Calculated mean nearest-neighbour distance, band gap and density for crystals that contain magnesium

For 15 crystals that contain magnesium we calculated the mean nearest-neighbour distance, band gap and density with vdW-DF-C09 in SIESTA, and the results are gathered in the table below. The mean atomic mass is included for reference and is fixed by the formula, not by any calculation.

```
crystal	structure	mean nearest-neighbour distance (Å)	mean atomic mass (u)	band gap (eV)	density (g/cm³)
MgTa3	Pm-3n	2.70	141.79	0.000	13.11
MgTiO3	P4mm	1.89	24.03	2.666	3.31
Mg3Bi2	P-3m1	2.98	98.17	0.000	5.79
MgS	NiAs type	2.61	28.18	3.352	2.63
MgTiS3	P4mm	2.33	33.67	0.536	2.41
Mg2SeS	Cm	2.51	39.91	2.844	2.67
Mg2GeO4	spinel	1.89	26.46	2.893	4.27
MgAu	CsCl type	2.84	110.64	0.000	10.47
MgSn5O6	P4mm	2.19	59.49	0.431	5.70
Rb2Mg2SbP	P4mm	3.03	62.05	1.078	3.48
MgSe	zinc blende	2.59	51.64	2.662	3.20
Mg3ZnO4	C2/m	2.11	25.29	3.214	4.39
MgZnAg2	Heusler	2.77	76.36	0.000	7.79
LaMgAg2	Heusler	3.09	94.74	0.000	6.92
MgTiSe3	P4mm	2.47	61.82	0.284	3.78
```

Crystals with a higher mean atomic mass mostly have a larger mean nearest-neighbour distance as well, although the trend is not strict. One exception to this is MgTa3, which has a higher mean atomic mass than Rb2Mg2SbP (141.79 u against 62.05 u), yet its mean nearest-neighbour distance of 2.70 Å is smaller than the 3.03 Å of Rb2Mg2SbP.